# Table: density and volume per atom for crystals of two elements

The density and volume per atom of 8 crystals of two elements follow, all computed in the unnamed plane-wave code with PBE.

```
crystal   structure  density (g/cm³)  volume per atom (Å³)
Be3H     Cu3Au type              1.6                  7.35
CuF3           Fmm2              3.7                 13.61
Si8N         P4/mmm              2.7                 16.25
SiC            Fmm2              2.0                 16.26
TaC2         P4/mmm              6.9                 16.45
CoSn         P6/mmm              8.6                 17.13
TaSi2           R3m              6.7                 19.53
Ge7Sn        P6_3mc              5.1                 25.41
```

As a rule, where the density is higher, the volume per atom is larger too. Compare CuF3 with SiC: the density of CuF3 is higher at 3.7 g/cm³ (against 2.0 g/cm³), but its volume per atom of 13.61 Å³ is smaller than the 16.26 Å³ of SiC.

The density follows from two numbers: mean atomic mass in u and volume per atom in Å³. Their ratio, times 1.6605, gives the density in g/cm³. Of all entries, Be3H shows the smallest volume per atom, 7.35 Å³, and Ge7Sn the largest volume per atom, 25.41 Å³.